## Crystals of space group Pm: calculated band gap and formation energy

The following table summarises calculated band gap and formation energy for 16 crystals of space group Pm, obtained with rev-vdW-DF2 in Quantum ESPRESSO 7.5.

```
crystal       band gap (eV)  formation energy (eV/atom)
NbSn3S8                 0.0                       -0.64
GaIn3Se2S2              0.4                       -0.55
W2TeSe2S                0.7                       -0.52
Sn3Pb5TeSe7             0.2                       -0.50
Mo4Te5SeS2              0.5                       -0.45
SnPb3Te2Se2             0.3                       -0.44
PtSnSe2S2               0.4                       -0.43
Ge5Sn3Se4S4             0.8                       -0.39
Ge5Sn3Se5S3             0.7                       -0.37
Bi2Sb6SeS11             0.3                       -0.36
Sn2Pb2Te3Se             0.4                       -0.35
WMo3Te5Se3              0.7                       -0.34
W3MoTe4Se4              0.8                       -0.31
Ge8TeSe5S2              0.7                       -0.26
Sn2Sb4Te5S3             0.0                       -0.22
GeSnSb4Te5S3            0.0                       -0.18
```

At -0.18 eV/atom, the formation energy of GeSnSb4Te5S3 is highest among these crystals, and at -0.64 eV/atom, that of NbSn3S8 is lowest. The formation energy and the band gap do not appear to be related in any consistent way for these crystals. Separating the table into the 3 crystals that contain antimony and the rest gives mean values of the formation energy of -0.25 eV/atom and -0.43 eV/atom respectively.